The effective electron mass and band gap of 10 crystals of three elements were computed at the LDA level with GPAW. The table below gives the results.

<table>
<tr><th>crystal</th><th>structure</th><th>electron mass (mₑ)</th><th>band gap (eV)</th></tr>
<tr><td>InTl2I3</td><td>Cmmm</td><td>0.3</td><td>0.55</td></tr>
<tr><td>Ga3As2P</td><td>Cc</td><td>0.1</td><td>0.88</td></tr>
<tr><td>Ca2AsBr</td><td>R-3m</td><td>0.4</td><td>1.12</td></tr>
<tr><td>SnPbO3</td><td>Amm2</td><td>0.3</td><td>1.45</td></tr>
<tr><td>CsYS2</td><td>R-3m</td><td>0.4</td><td>1.81</td></tr>
<tr><td>MgHfO3</td><td>P4mm</td><td>0.4</td><td>1.99</td></tr>
<tr><td>Zr3GeO8</td><td>Pmm2</td><td>0.5</td><td>2.09</td></tr>
<tr><td>ZnSiN2</td><td>R-3m</td><td>0.4</td><td>2.29</td></tr>
<tr><td>LiIO3</td><td>P6_3</td><td>0.6</td><td>2.63</td></tr>
<tr><td>Sr4ICl7</td><td>Pm</td><td>0.6</td><td>4.06</td></tr>
</table>

A larger effective electron mass tended to go with a larger band gap. InTl2I3 and Ga3As2P went against this tendency. InTl2I3 had the larger effective electron mass (0.3 mₑ against 0.1 mₑ), yet its band gap (0.55 eV) was smaller than that of Ga3As2P (0.88 eV).